# Crystals that contain magnesium, calculated formation energy and band gap

This table holds calculated formation energy and band gap for 9 crystals that contain magnesium. The method was PBE, and the program was Quantum ESPRESSO. The mean atomic mass is not a calculated result. It follows from the formula.

\begin{tabular}{lrrr}
\hline
crystal & mean atomic mass (u) & formation energy (eV/atom) & band gap (eV) \\
\hline
Mg3Cd (P6\_3/mmc) & 46.33 & -0.0777 & 0.00 \\
MgSnN2 (P3m1) & 42.76 & -0.2240 & 0.00 \\
Mg2PbP2 (P-4m2) & 63.55 & -0.2639 & 0.00 \\
Mg2ZnAs2 (P-4m2) & 52.77 & -0.4063 & 0.00 \\
Mg3ZnSe4 (P-43m) & 56.77 & -1.1041 & 2.08 \\
MgZnCu2O4 (Pmmm) & 35.10 & -1.2008 & 0.00 \\
Mg2Zn5CdO8 (R3m) & 38.49 & -1.6349 & 0.37 \\
Mg3Zn2O5 (R-3m) & 28.37 & -2.1227 & 2.27 \\
Mg4ZnO5 (I4/mmm) & 24.26 & -2.3981 & 2.69 \\
\hline
\end{tabular}

In most cases, where the band gap is larger, the formation energy is lower. Compare Mg3ZnSe4 and MgZnCu2O4. Mg3ZnSe4 has the larger band gap, 2.08 eV against 0.00 eV. Its formation energy, -1.1041 eV/atom, is still higher than the -1.2008 eV/atom of MgZnCu2O4. Of all entries, Mg3Cd shows the highest formation energy, -0.0777 eV/atom. At the other end is Mg4ZnO5, with -2.3981 eV/atom. PBE usually gives band gaps that are smaller than measured values.